# A table of band gap, volume per atom and density for crystals of the CsCl type that contain chlorine

For 6 crystals of the CsCl type that contain chlorine, the band gap, volume per atom and density were computed with PBE. The program used was GPAW 26.7.0. The table summarises the results. The mean atomic mass given in the table is not a result of the calculations. It follows directly from the chemical formula. As a rule, PBE slightly overestimates volumes compared with measurement. The densities are therefore slightly too low.

| crystal | band gap (eV) | volume per atom (Å³) | density (g/cm³) | mean atomic mass (u) |
|---|---|---|---|---|
| CsCl | 5.0 | 37.0 | 3.781 | 84.2 |
| KCl | 4.9 | 27.8 | 2.224 | 37.3 |
| RbCl | 4.8 | 31.9 | 3.151 | 60.5 |
| LiCl | 4.4 | 17.5 | 2.011 | 21.2 |
| NaCl | 4.0 | 21.5 | 2.254 | 29.2 |
| TlCl | 2.1 | 29.4 | 6.779 | 119.9 |

When we compare mean atomic mass and volume per atom, we find that the two tend to rise together: a higher mean atomic mass mostly goes with a larger volume per atom. The trend does not hold for TlCl and CsCl. Although the mean atomic mass of TlCl is higher (119.9 u compared with 84.2 u), its volume per atom of 29.4 Å³ is smaller than the 37.0 Å³ of CsCl.